### Crystals that contain zinc: formation energy and band gap

The table lists the formation energy and band gap of 8 crystals that contain zinc, as calculated with PBE in CP2K. The mean atomic mass column is obtained from the formula alone, not from the calculations.

| crystal | mean atomic mass (u) | formation energy (eV/atom) | band gap (eV) |
|---|---|---|---|
| MgZnSi2P4 (P2_1) | 33.7 | -0.370 | 1.560 |
| MgZnGeSe4 (C2/m) | 68.3 | -0.450 | 0.000 |
| CaZn2Ga2 (P4/nmm) | 62.1 | -0.342 | 0.000 |
| ZnSnAs2 (I-42d) | 83.5 | -0.174 | 0.000 |
| CaZn2Pd3 (P6/mmm) | 81.7 | -0.617 | 0.000 |
| Mg6ZnS7 (R-3m) | 31.1 | -1.289 | 1.795 |
| ZnPb3Te4 (R-3m) | 149.7 | -0.323 | 0.000 |
| MgZn2O3 (P2_1/m) | 33.8 | -1.717 | 1.629 |

Formation energy and band gap tend to run in opposite directions: where the formation energy is higher, the band gap is mostly smaller. This does not hold for every pair. MgZnSi2P4 has a higher formation energy than CaZn2Pd3 (-0.370 eV/atom against -0.617 eV/atom), but a larger band gap (1.560 eV against 0.000 eV). For ZnSnAs2, a formation energy of -0.174 eV/atom is calculated, which is the highest in the table. The lowest formation energy is that of MgZn2O3, -1.717 eV/atom.

Band gaps calculated with PBE are usually smaller than measured ones.